## Crystals of space group Imm2: minimum optical phonon frequency, volume per atom and density

Listed: minimum optical phonon frequency, volume per atom and density of 10 crystals of space group Imm2, computed with LDA in SIESTA.

| crystal | min. optical phonon at Γ (cm⁻¹) | volume per atom (Å³) | density (g/cm³) |
|---|---|---|---|
| ZnCd2Hg2Te5 | 17.4 | 32.3 | 6.834 |
| Cd4HgSe5 | 20.8 | 27.0 | 6.419 |
| GaIn2As2N | 45.8 | 21.1 | 6.062 |
| Mg3Te2Se | 49.7 | 30.5 | 3.689 |
| GaIn2As2P | 54.2 | 25.0 | 5.307 |
| Ga3Sb2P | 55.9 | 25.2 | 5.322 |
| Ga3Sb2As | 56.5 | 26.2 | 5.567 |
| Al2GaAs3 | 82.5 | 22.6 | 4.261 |
| NiPtMo | 151.3 | 13.2 | 14.652 |
| TaNbP2 | 165.2 | 15.3 | 9.133 |

At 165.2 cm⁻¹, the minimum optical phonon frequency of TaNbP2 is the highest in the table. The lowest is that of ZnCd2Hg2Te5, at 17.4 cm⁻¹. A larger volume per atom mostly goes with a lower minimum optical phonon frequency here. Compare Ga3Sb2As (volume per atom 26.2 Å³, minimum optical phonon frequency 56.5 cm⁻¹) with GaIn2As2N (volume per atom 21.1 Å³, minimum optical phonon frequency 45.8 cm⁻¹). Ga3Sb2As has the larger volume per atom, yet the higher minimum optical phonon frequency.